Values of density and mean nearest-neighbour distance for crystals that contain tantalum

Below are 7 crystals that contain tantalum with their density and mean nearest-neighbour distance. The values come from calculations with LDA+SOC, run in VASP. The mean atomic mass is fixed by the formula. It is not an output of the calculations.

```
crystal	density (g/cm³)	mean nearest-neighbour distance (Å)	mean atomic mass (u)
Ta2IrW (Heusler)	19.215	2.746	184.49
Ta2RuW (Heusler)	17.100	2.732	161.70
Ta2WMo (Heusler)	16.518	2.757	160.42
TiTa2W (Heusler)	15.133	2.766	148.40
TaRu (CsCl type)	15.368	2.705	141.01
BaTaO3 (cubic perovskite)	9.167	2.192	73.26
TaVC2 (P-3m1)	10.385	2.146	63.98
```

Of these crystals, TiTa2W has the largest mean nearest-neighbour distance, at 2.766 Å. TaVC2 has the smallest mean nearest-neighbour distance, at 2.146 Å. Crystals with a higher mean atomic mass mostly have a larger mean nearest-neighbour distance too. Not every pair fits. For Ta2IrW the mean atomic mass is 184.49 u, for TiTa2W it is 148.40 u, so Ta2IrW has the higher mean atomic mass. Its mean nearest-neighbour distance, 2.746 Å, is still smaller than that of TiTa2W, 2.766 Å.